I calculated the density of states near the Fermi level and net spin moment per atom of 10 crystals that contain oxygen with PBE in VASP. The results are in the table. Before these calculations, the structures were relaxed with PBEsol, a different method.

\begin{tabular}{lrrr}
\hline
crystal & structure & DOS within 0.2 eV of the Fermi level (states/eV per atom) & net moment per atom (μB) \\
\hline
MoO2 & rutile & 0.366 & 0.66 \\
SrRuO3 & Imma & 0.414 & 0.38 \\
Ba2TiFeO6 & P4/mmm & 0.175 & 0.34 \\
MgFe2O3 & I4/mmm & 0.353 & 1.33 \\
FeO & rock salt & 0.652 & 2.00 \\
KYCrO3 & Imm2 & 0.408 & 0.51 \\
VO2 & I4\_1/amd & 0.632 & 0.33 \\
La2CrNiO6 & R-3 & 0.580 & 0.40 \\
NbFePb2O6 & P4/mmm & 0.309 & 0.37 \\
SrCaScIrO6 & F-43m & 0.555 & 0.00 \\
\hline
\end{tabular}

In this table the density of states near the Fermi level and the net spin moment per atom show no clear relation. The density of states near the Fermi level is highest for FeO (0.652 states/eV per atom) and lowest for Ba2TiFeO6 (0.175 states/eV per atom).